The ionisation energy, minimum direct gap and electron affinity of 6 films that contain magnesium were computed with PBEsol+D3(BJ). GPAW 26.7.0 was used for all runs, and the table shows the results. Relaxation of the structures was done earlier, with PBE.

| crystal | crystal structure | film | ionisation energy (eV) | minimum direct gap (eV) | electron affinity (eV) |
|---|---|---|---|---|---|
| Mg2ZnSnO4(001) | – | 9 Å, Sn at the surface | 4.62 | 2.4 | 2.77 |
| MgZnO2(001) | – | 9 Å, Zn at the surface | 4.67 | 2.6 | 3.40 |
| MgSiO3(001) | C2/c | 9.9 Å | 6.19 | 2.9 | 3.36 |
| MgZnSeS(11-20) | P3m1 | 4.1 Å | 6.40 | 3.2 | 3.22 |
| MgO(001) | rock salt | 8.5 Å | 5.31 | 3.6 | 1.73 |
| MgZnF4(100) | P-42_1m | 9.5 Å | 8.91 | 4.5 | 4.45 |

- At the top of the range in ionisation energy is MgZnF4(100), with 8.91 eV. At the bottom is Mg2ZnSnO4(001), with 4.62 eV.
- In general, a higher ionisation energy goes with a larger minimum direct gap.
- An exception to the trend: MgSiO3(001) has a higher ionisation energy than MgO(001) (6.19 eV against 5.31 eV), but a smaller minimum direct gap (2.9 eV against 3.6 eV).